The table holds calculated density, mean nearest-neighbour distance and formation energy. It covers 13 crystals that contain hafnium. The calculations used MACE-MPA-0 in MACE. Unlike the other columns, the mean atomic mass follows from the formula. These calculations do not show whether all of these crystals can be made. Some exist only on paper.

```
crystal                    density (g/cm³)  mean atomic mass (u)  mean nearest-neighbour distance (Å)  formation energy (eV/atom)
HfMoN (P3m1)                         11.92                    96                                 2.17                      -0.772
Zr2Hf4P5C (Cm)                        8.69                    89                                 2.48                      -1.218
ZrHfCrN3 (P3m1)                       9.42                    61                                 2.17                      -1.320
Hf4CrN5 (I4/m)                       12.40                    84                                 2.20                      -1.527
HfPbO3 (cubic perovskite)            10.02                    87                                 2.25                      -2.706
HfNbSiGeO8 (I-4m2)                    6.11                    42                                 1.77                      -2.744
MgHfAl2O6 (P4/mmm)                    6.03                    35                                 1.97                      -2.788
ZrHfSiGeO8 (Cm)                       5.70                    42                                 1.88                      -2.863
Zr2HfGeO8 (P2/m)                      7.14                    47                                 2.10                      -2.910
ZrHfNb2O8 (P2)                        6.45                    49                                 2.02                      -3.053
Zr2HfSnO8 (I-4)                       7.18                    51                                 2.05                      -3.087
Sr3Hf2SnO9 (P-3m1)                    6.96                    59                                 2.23                      -3.141
Zr2HfTiO8 (P-42m)                     6.64                    45                                 2.01                      -3.460
```

The density is highest for Hf4CrN5, 12.40 g/cm³, and lowest for ZrHfSiGeO8, 5.70 g/cm³. As a rule, the mean atomic mass is higher where the density is higher. The rule is not strict.

Compare Hf4CrN5 and Zr2Hf4P5C. The density of Hf4CrN5 is higher: 12.40 g/cm³ against 8.69 g/cm³. But its mean atomic mass is lower: 84 u against 89 u. Heavier atoms raise density. Larger volume per atom lowers it. In Zr2Hf4P5C the second effect wins: its volume per atom is 16.94 Å³, while that of Hf4CrN5 is 11.19 Å³. So Zr2Hf4P5C is less dense. Of the crystals listed, 3 contain nitrogen. Mean density: 11.25 g/cm³. Mean for the remainder: 7.09 g/cm³.